## Notes on crystals that contain barium: density, formation energy and volume per atom

We look at 7 crystals that contain barium in this table. The density, formation energy and volume per atom were calculated with PBE, using Quantum ESPRESSO. Unlike the other columns, the mean atomic mass depends only on the formula.

| crystal | structure | density (g/cm³) | formation energy (eV/atom) | mean atomic mass (u) | volume per atom (Å³) |
|---|---|---|---|---|---|
| Ba3SrSc2Nb2O12 | P4mm | 5.668 | -3.068 | 48.37 | 14.17 |
| Ba2La2CuO6 | I4/mmm | 6.142 | -2.480 | 64.73 | 17.50 |
| BaC2 | R-3m | 4.563 | 0.067 | 53.78 | 19.57 |
| BaGaGeH | P3m1 | 5.365 | -0.510 | 70.17 | 21.72 |
| BaLiB3S6 | Cc | 2.392 | -0.940 | 33.55 | 23.30 |
| BaSrTi2Se6 | P4/mmm | 5.125 | -1.361 | 79.45 | 25.74 |
| Ba3SiS | Pm-3m | 3.717 | -0.708 | 94.43 | 42.19 |

- The largest volume per atom belongs to Ba3SiS (42.19 Å³). The smallest volume per atom belongs to Ba3SrSc2Nb2O12 (14.17 Å³).
- In most cases a higher density goes with a smaller volume per atom.
- Compare Ba2La2CuO6 with Ba3SrSc2Nb2O12. The density is 6.142 g/cm³ for Ba2La2CuO6 and 5.668 g/cm³ for Ba3SrSc2Nb2O12. By the tendency, you would expect the opposite of what we find: the volume per atom of Ba2La2CuO6 is larger, 17.50 Å³ against 14.17 Å³.
- The crystal Ba2La2CuO6 has the larger volume per atom, yet it is the denser of the two. The reason is atomic mass. Its atoms weigh 64.73 u on average, against 48.37 u for Ba3SrSc2Nb2O12. Density is mean atomic mass over volume per atom, so the heavier atoms more than make up for the extra room.

Volumes from PBE are usually a little larger than measured ones. The densities are therefore slightly too low. These results say nothing about whether each crystal can be made. Some of them exist only on paper.